Crystals that contain selenium: density and band gap

The following values of density and band gap were calculated for 13 crystals that contain selenium with r2SCAN, using VASP 6.6.1.

```
crystal,structure,density (g/cm³),band gap (eV)
Zn4Se3S,P4/mmm,6.04,0.000
Pb3TeSe2,C2/c,8.03,0.780
Cd3Pb3Se4S2,P4mm,7.23,0.000
Be4TeSe3,P-43m,4.48,2.492
Cd5Hg3Se4S4,R3m,6.09,0.155
Hg5Se2S3,Cm,7.59,0.000
CaY2Te2Se2,P2/m,4.70,1.401
KFeSe2,C2/c,3.75,1.054
Sn4Te2SeS,C2/m,6.07,0.000
Mg2Zn3CdTe2Se4,Cm,4.79,1.294
ZnCuAgSnSe4,P1,5.65,0.190
Ni4WMo3Se16,C2,7.09,0.000
CdPbSeS,P4/mmm,7.19,0.000
```

Crystals that contain tellurium, 5 in number, average a band gap of 1.193 eV. The rest average 0.175 eV. The density is mostly lower where the band gap is larger, though not in every case. The tendency does not hold for Pb3TeSe2 and Zn4Se3S. Although Pb3TeSe2 has the larger band gap, 0.780 eV compared with 0.000 eV, its density of 8.03 g/cm³ is higher than the 6.04 g/cm³ of Zn4Se3S.